## Computed formation energy, electron–phonon coupling constant and electron mean free path at 300 K, crystals that contain tantalum

Below are the formation energy, electron–phonon coupling constant and electron mean free path at 300 K for 18 crystals that contain tantalum. All values are my own calculations, done with r2SCAN in the unnamed code.

```
crystal    structure  formation energy (eV/atom)  electron–phonon coupling λ  electron mean free path at 300 K (nm)
TiTaNbN3        Amm2                       -1.40                       0.383                                      4
Zr2Ta2VN5      P-6m2                       -1.33                       0.472                                      4
Ta3VCN3         P3m1                       -1.06                       0.321                                      6
Ta2NbCN2       P-6m2                       -1.02                       0.341                                      7
Ti2TaC3         Immm                       -1.01                       0.464                                      8
Zr2TaSi2      P4/mbm                       -0.89                       0.174                                     13
TiTa2N        P4/nmm                       -0.88                       0.495                                      5
Ta6C5           C2/m                       -0.76                       0.543                                      6
Ta2P3          P-6m2                       -0.72                       0.941                                      2
HfTaSi          Ima2                       -0.68                       0.372                                      5
TiTaIrMo       F-43m                       -0.65                       0.157                                     23
Ta2Al3Rh    P6_3/mmc                       -0.63                       0.400                                      4
TiTaV2Ge2       P4mm                       -0.55                       0.295                                      8
Ti2TaSi6        C222                       -0.51                       0.252                                     15
TiTaSi3Ge         C2                       -0.43                       0.203                                     19
TiTaAl6       P4/mmm                       -0.41                       0.120                                     18
TaMo2         P4/mmm                       -0.16                       0.238                                     20
TaCo6Mo        P-6m2                        0.03                       0.247                                      8
```

TiTaIrMo has the longest electron mean free path at 300 K in the table, 23 nm, and Ta2P3 has the shortest electron mean free path at 300 K, 2 nm. On the whole, the electron mean free path at 300 K is shorter where the electron–phonon coupling constant is larger. I note Ta6C5 against TiTaNbN3 as an exception: the electron–phonon coupling constant is 0.543 vs. 0.383, so the electron–phonon coupling constant of Ta6C5 is larger, while its electron mean free path at 300 K, 6 nm, is longer than the 4 nm I get for TiTaNbN3. Ti2TaC3 and Ta3VCN3 also go against the trend: Ti2TaC3 has the larger electron–phonon coupling constant (0.464 against 0.321), yet its electron mean free path at 300 K is longer, 8 nm against 6 nm for Ta3VCN3.